### Table of mean nearest-neighbour distance and band gap for crystals that contain indium

This table holds mean nearest-neighbour distance and band gap for 6 crystals that contain indium. The values come from HSEsol+SOC calculations in the unnamed code. Mean atomic masses are taken from the formula and were not calculated.

| crystal | structure | mean nearest-neighbour distance (Å) | band gap (eV) | mean atomic mass (u) |
|---|---|---|---|---|
| InAgS2 | I-42d | 2.474 | 1.403 | 71.70 |
| InAg7 | Fm-3m | 2.902 | 0.000 | 108.74 |
| NaInS2 | I-42d | 2.524 | 3.039 | 50.48 |
| InPt7 | Fm-3m | 2.782 | 0.000 | 185.05 |
| InAuS2 | I-42d | 2.466 | 0.166 | 93.98 |
| LiInS2 | I-42d | 2.424 | 3.255 | 46.47 |

The mean nearest-neighbour distance is largest for InAg7 (2.902 Å) and smallest for LiInS2 (2.424 Å). Where the mean nearest-neighbour distance is larger, the band gap is mostly smaller. Compare NaInS2 and InAuS2: the mean nearest-neighbour distance is 2.524 Å against 2.466 Å, the band gap 3.039 eV against 0.166 eV, so NaInS2 combines a larger mean nearest-neighbour distance with a band gap that is larger.